The table lists the mean nearest-neighbour distance, density of states near the Fermi level and energy above the bulk of 6 sheets that contain bromine, calculated with rVV10 in the unnamed code.

```
crystal          form  mean nearest-neighbour distance (Å)  DOS within 0.2 eV of the Fermi level (states/eV per atom)  energy above the bulk (J/m²)
CdFeBr4  single layer                                2.692                                                       0.58                          0.27
FeBr2    single layer                                2.640                                                       0.99                          0.29
CrCuBr4  single layer                                2.564                                                       0.58                          0.30
YBr          2 layers                                2.938                                                       1.37                          0.30
CoSBr    single layer                                2.318                                                       0.31                          0.37
MnFePBr      2 layers                                2.342                                                       0.68                          0.55
```

The data show a tendency for the mean nearest-neighbour distance to be smaller in crystals whose energy above the bulk is higher. YBr and FeBr2 depart from this tendency. YBr has the higher energy above the bulk (0.30 J/m² against 0.29 J/m²), yet its mean nearest-neighbour distance (2.938 Å) is larger than that of FeBr2 (2.640 Å). Among the entries, the highest energy above the bulk belongs to MnFePBr, at 0.55 J/m², and the lowest to CdFeBr4, at 0.27 J/m².